The effective electron mass and band gap of crystals of 5 elements

Below are 8 crystals of 5 elements with their effective electron mass and band gap. Every value comes from a PBEsol calculation in GPAW.

| crystal | structure | electron mass (mₑ) | band gap (eV) |
|---|---|---|---|
| Ca2MgSb2H4O10 | P-1 | 0.46 | 2.7 |
| Ba2Ca2BiPS | I4mm | 0.15 | 0.3 |
| Al2GaInSe2S4 | Pm | 0.33 | 0.7 |
| Al3Ga2InAs3P3 | Cm | 0.11 | 1.3 |
| NbInSiGeO8 | I-4m2 | 1.32 | 2.9 |
| HfZnCdSnO6 | R3 | 0.28 | 2.2 |
| HfSiGeSnO8 | P2 | 0.39 | 2.5 |
| HfSnPb4Sb2O13 | Cm | 0.31 | 1.4 |

In general, the band gap is larger where the effective electron mass is larger, though not in every case. The tendency does not hold for Al2GaInSe2S4 and HfZnCdSnO6. The effective electron mass of Al2GaInSe2S4 is larger (0.33 mₑ against 0.28 mₑ), but its band gap is smaller (0.7 eV against 2.2 eV). Among the 5 crystals that contain oxygen, the mean band gap is 2.3 eV. The other crystals give a mean of 0.8 eV. Whether every crystal here can actually be made is not answered by these calculations. Some are known only on paper.